For 10 crystals that contain germanium, we calculated the elastic constant C13, elastic constant C33 and transverse speed of sound. The calculations used SevenNet-l3i5 and were carried out in SevenNet.

\begin{tabular}{lrrr}
\hline
crystal & C13 (GPa) & C33 (GPa) & transverse speed of sound (km/s) \\
\hline
SiGe5N8 (R-3m) & 102.6 & 479.6 & 5.03 \\
Hf3Ge3N8 (R-3m) & 108.2 & 340.9 & 3.46 \\
NbGeC2 (P3m1) & 122.3 & 307.3 & 3.38 \\
Zr2SiGeO8 (I-4) & 145.2 & 294.3 & 3.88 \\
NaYGe2O6 (P4/mmm) & 123.7 & 290.1 & 4.31 \\
ZrHfTiGeO8 (I-4) & 130.3 & 276.6 & 2.48 \\
FeGe2 (P4/mmm) & 116.8 & 272.7 & 1.74 \\
NiRuGe4 (R-3m) & 111.8 & 172.1 & 0.99 \\
GeSnTe2 (P4/mmm) & 3.9 & 133.8 & 2.13 \\
Ge2SnS3 (P-3m1) & 46.9 & 79.0 & 2.52 \\
\hline
\end{tabular}

- The transverse speed of sound spans a range from 0.99 km/s for NiRuGe4 to 5.03 km/s for SiGe5N8.
- The elastic constant C33 and the transverse speed of sound mostly move together. A higher elastic constant C33 usually comes with a higher transverse speed of sound.
- FeGe2 and Ge2SnS3 break the pattern. The elastic constant C33 of FeGe2, 272.7 GPa, is higher than the 79.0 GPa of Ge2SnS3. Even so, its transverse speed of sound is lower: 1.74 km/s against 2.52 km/s.
- Hf3Ge3N8 and NaYGe2O6 likewise do not fit. The elastic constant C33 of Hf3Ge3N8 (340.9 GPa) is higher than that of NaYGe2O6 (290.1 GPa). The transverse speed of sound of Hf3Ge3N8 (3.46 km/s) is nevertheless lower than that of NaYGe2O6 (4.31 km/s).

Calculations like these cannot tell whether every one of these crystals can actually be made. Some of them exist only on paper.